A table of distance to the site's neighbours, change in volume per atom, gap between filled and empty levels and maximum atomic spin moment for point defects in crystals that contain nitrogen

Calculations with r2SCAN+rVV10 in the unnamed code supply the distance to the site's neighbours, change in volume per atom, gap between filled and empty levels and maximum atomic spin moment of 9 point defects in crystals that contain nitrogen, which the following table sets side by side.

<table>
<tr><th>crystal</th><th>crystal structure</th><th>defect</th><th>mean distance to neighbours (Å)</th><th>change in volume (%)</th><th>gap between filled and empty levels (eV)</th><th>max. spin moment of an atom (μB)</th></tr>
<tr><td>KCSN</td><td>Pbcm</td><td>O-doped, cell of 32 atoms</td><td>1.22</td><td>-0.1</td><td>1.787</td><td>0.16</td></tr>
<tr><td>Y2CN2O2</td><td>P6_3/mmc</td><td>B-doped, cell of 42 atoms</td><td>1.33</td><td>0.3</td><td>0.000</td><td>0.20</td></tr>
<tr><td>BN</td><td>P-6m2</td><td>C-doped, cell of 48 atoms</td><td>1.51</td><td>0.5</td><td>1.045</td><td>0.23</td></tr>
<tr><td>SiN2</td><td>Pa-3</td><td>Rh-doped, cell of 48 atoms</td><td>1.99</td><td>1.8</td><td>0.308</td><td>0.45</td></tr>
<tr><td>ScAlIn3N5</td><td>R3m</td><td>C-doped, cell of 30 atoms</td><td>2.15</td><td>0.8</td><td>0.357</td><td>0.37</td></tr>
<tr><td>AlN</td><td>zinc blende</td><td>Sb-doped, cell of 54 atoms</td><td>2.19</td><td>2.6</td><td>0.047</td><td>0.00</td></tr>
<tr><td>InN</td><td>wurtzite</td><td>Ag-doped, cell of 36 atoms</td><td>2.22</td><td>0.2</td><td>0.000</td><td>0.39</td></tr>
<tr><td>TaNO</td><td>C2/m</td><td>Pb-doped, cell of 48 atoms</td><td>2.26</td><td>1.7</td><td>0.690</td><td>0.60</td></tr>
<tr><td>Hf3N4</td><td>I-43d</td><td>Cr-doped, cell of 28 atoms</td><td>2.29</td><td>-0.7</td><td>0.098</td><td>2.03</td></tr>
</table>

No crystal here has a maximum atomic spin moment above that of Cr-doped Hf3N4, 2.03 μB, and none falls below that of Sb-doped AlN, 0.00 μB. Crystals with a larger maximum atomic spin moment mostly have a larger distance to the site's neighbours as well. Compare C-doped BN with Sb-doped AlN. The maximum atomic spin moment is larger for C-doped BN, 0.23 μB against 0.00 μB, and still the distance to the site's neighbours of C-doped BN is smaller: 1.51 Å against 2.19 Å.